### Band gap and density for a set of crystals that contain oxygen

Calculations with PBEsol in the unnamed plane-wave code give the band gap and density of the 16 crystals that contain oxygen listed here. Mean atomic masses are given for reference. They follow from the chemical formulas and are not results of the calculations.

| crystal | mean atomic mass (u) | band gap (eV) | density (g/cm³) |
|---|---|---|---|
| Mg2H2O3 (P-3m1) | 14.1 | 3.88 | 2.76 |
| MgO (P-3m1) | 20.2 | 3.70 | 3.52 |
| Al2O3 (P1) | 20.4 | 3.96 | 2.52 |
| NiO2 (P-3m1) | 30.2 | 1.04 | 4.87 |
| InHO2 (Pmn2_1) | 37.0 | 1.99 | 6.17 |
| CuO (P4_2/mmc) | 39.8 | 0.00 | 6.19 |
| SrNbO3 (cubic perovskite) | 45.7 | 0.00 | 5.85 |
| KCaInWO6 (F-43m) | 47.4 | 3.13 | 6.04 |
| InMoSbO6 (P2_12_12) | 47.6 | 2.43 | 5.75 |
| LaMnO3 (R-3c) | 48.4 | 0.00 | 6.96 |
| SrO (P6_3/mmc) | 51.8 | 2.61 | 4.33 |
| La2Y4O9 (C2/m) | 51.8 | 4.02 | 6.08 |
| BiVO4 (I4_1/a) | 54.0 | 2.14 | 7.13 |
| KCaHfBiO6 (R3m) | 56.3 | 1.50 | 6.64 |
| PbGeO3 (cubic perovskite) | 65.6 | 0.00 | 9.61 |
| IrO (NiAs type) | 104.1 | 0.00 | 15.15 |

The highest density in the table belongs to IrO (15.15 g/cm³), the lowest to Al2O3 (2.52 g/cm³). As a rule, the crystals with the higher density are also those whose mean atomic mass is higher. InHO2 and SrO go against this tendency. The density of InHO2 is higher (6.17 g/cm³ against 4.33 g/cm³), while its mean atomic mass is lower: 37.0 u against 51.8 u. SrO is less dense than InHO2 even though its atoms are heavier. The reason is the volume per atom, which is 19.85 Å³ for SrO and 9.94 Å³ for InHO2. Since density is mean atomic mass divided by this volume, the larger volume outweighs the heavier atoms.

Band gaps calculated with PBEsol are usually smaller than measured ones.